Density of states near the Fermi level and elastic constant C12 of crystals that contain selenium

Here are the density of states near the Fermi level and elastic constant C12 of 8 crystals that contain selenium, as obtained from PBE+D3(BJ) calculations with the unnamed plane-wave code.

| crystal | structure | DOS within 0.2 eV of the Fermi level (states/eV per atom) | C12 (GPa) |
|---|---|---|---|
| PtSe2 | CdI2 type | 0.233 | 61.51 |
| Ge2Se3S | P3m1 | 0.214 | 44.83 |
| Nb2Te3Se | P3m1 | 1.042 | 40.09 |
| NbMoSe2S2 | P3m1 | 0.467 | 50.59 |
| TaWSe3S | P3m1 | 0.443 | 46.44 |
| Ge3Se2S4 | P-3m1 | 0.141 | 47.76 |
| GaSe | P6_3/mmc | 0.375 | 23.79 |
| Ti2Se3S | P3m1 | 0.294 | 26.97 |

For this set, knowing the elastic constant C12 tells you little about the density of states near the Fermi level. Of all entries, PtSe2 has the highest elastic constant C12 (61.51 GPa), while the elastic constant C12 of GaSe is lowest (23.79 GPa).